The gap between filled and empty levels and change in volume per atom below were calculated for 10 point defects in crystals that contain oxygen with PBEsol, using the unnamed code.

| crystal | crystal structure | defect | gap between filled and empty levels (eV) | change in volume (%) |
|---|---|---|---|---|
| CaGe2O5 | Pbam | Se-doped, cell of 32 atoms | 1.159 | 6.0 |
| RbCOF3 | P2_1/c | N-doped, cell of 24 atoms | 0.631 | 1.4 |
| YTaO4 | C2/c | Mo-doped, cell of 24 atoms | 0.199 | -0.2 |
| SnSeO4 | Pnma | In-doped, cell of 24 atoms | 0.194 | -1.3 |
| LaTaO4 | Cmc2_1 | Sn-doped, cell of 24 atoms | 0.147 | -0.4 |
| ZrO2 | P2_1/c | Na-doped, cell of 24 atoms | 0.054 | 2.2 |
| MgO2 | Pa-3 | Sc-doped, cell of 48 atoms | 0.000 | 1.3 |
| CsBe2BO3F2 | R32 | Cl-doped, cell of 36 atoms | 0.000 | 3.7 |
| TiNiO3 | R-3 | In-doped, cell of 40 atoms | 0.000 | 2.4 |
| ZrHfGe2O8 | I-4 | Al-doped, cell of 24 atoms | 0.000 | -0.1 |

In this table, gap between filled and empty levels and change in volume per atom show no clear relation.